The table lists 13 crystals of space group Cm that contain oxygen. For each crystal it gives the formation energy, minimum direct gap and mean nearest-neighbour distance. All values were calculated with r2SCAN in VASP 6.6.1.

```
crystal	formation energy (eV/atom)	minimum direct gap (eV)	mean nearest-neighbour distance (Å)
Sc4HfSi2GeO14	-3.3567	5.028	1.785
Ta2Nb4O15	-2.9528	3.198	1.922
Sc2TiGeO7	-3.2008	4.709	1.836
CaVAsO6	-2.3276	2.602	1.765
ScAl2InO6	-2.9776	3.412	1.895
Nb2SnPb3O9	-2.0626	1.825	2.054
AlGaO3	-2.7179	4.112	1.824
MgZn3O4	-1.9809	1.809	1.968
Mg2CdGeO4	-1.7837	1.328	2.037
VZnAsO6	-1.8407	2.437	1.732
LuScTa2O8	-3.4719	4.566	1.952
CdSnO3	-1.5360	0.742	2.089
Ta3SbN4O4	-1.7236	2.840	1.946
```

The formation energy ranges from -3.4719 eV/atom to -1.5360 eV/atom. The low end is LuScTa2O8. The high end is CdSnO3. Crystals with a larger minimum direct gap mostly have a lower formation energy. This is a tendency, not a strict rule. An exception: Ta3SbN4O4 has a minimum direct gap of 2.840 eV, above the 1.825 eV of Nb2SnPb3O9. Its formation energy, -1.7236 eV/atom, is higher than the -2.0626 eV/atom of Nb2SnPb3O9. The mean formation energy is -3.2517 eV/atom for the 4 crystals that contain scandium. It is -2.1029 eV/atom for the others.